**Lattice parameter b and shear modulus of crystals of space group Pmma**

This table holds lattice parameter b and shear modulus for 6 crystals of space group Pmma. The calculations used r2SCAN as implemented in the unnamed code.

<table>
<tr><th>crystal</th><th>b (Å)</th><th>shear modulus (GPa)</th></tr>
<tr><td>ZnCdPbO4</td><td>3.3703</td><td>44.06</td></tr>
<tr><td>ZnCdSnO4</td><td>3.2523</td><td>53.76</td></tr>
<tr><td>SiGe</td><td>3.9272</td><td>62.80</td></tr>
<tr><td>VWB4</td><td>3.1303</td><td>190.38</td></tr>
<tr><td>IrW</td><td>2.7662</td><td>198.30</td></tr>
<tr><td>TaVB4</td><td>3.1765</td><td>227.88</td></tr>
</table>

The highest shear modulus is found for TaVB4 (227.88 GPa), the lowest shear modulus for ZnCdPbO4 (44.06 GPa). The lattice parameter b and the shear modulus mostly run against each other: a larger lattice parameter b usually means a lower shear modulus. SiGe is an exception. Its lattice parameter b is larger than that of ZnCdPbO4 (3.9272 Å against 3.3703 Å), but its shear modulus is higher (62.80 GPa against 44.06 GPa).